**Table of minimum direct gap, ionisation energy and electron affinity for films with (11-20) faces**

This section reports minimum direct gap, ionisation energy and electron affinity of 7 films with (11-20) faces, computed with LAK in VASP. The calculations were performed on structures previously relaxed with LDA.

```
crystal             crystal structure    film  minimum direct gap (eV)  ionisation energy (eV)  electron affinity (eV)
CaZrO3(11-20)                    P3m1   7.1 Å                      4.0                   4.779                     0.9
NaCNO(11-20)                      R3m   5.2 Å                      4.9                   6.221                     1.3
Zn2TeSe(11-20)                   P3m1   8.2 Å                      2.7                   5.679                     3.0
Li3Sb(11-20)                 P6_3/mmc  11.4 Å                      1.2                   4.319                     3.2
CdPbTeSe(11-20)                   R3m   8.5 Å                      1.6                   4.860                     3.6
Zn3Cd2Se2S3(11-20)                R3m   7.9 Å                      2.7                   6.288                     3.6
AlBAs2(11-20)                     R3m  12.8 Å                      1.1                   4.951                     4.4
```

The electron affinity ranges from 0.9 eV for CaZrO3(11-20) to 4.4 eV for AlBAs2(11-20). A larger minimum direct gap mostly goes with a smaller electron affinity in this set. Zn3Cd2Se2S3(11-20) and Li3Sb(11-20) do not follow this tendency. Zn3Cd2Se2S3(11-20) has the larger minimum direct gap (2.7 eV against 1.2 eV), but its electron affinity (3.6 eV) is larger than that of Li3Sb(11-20) (3.2 eV).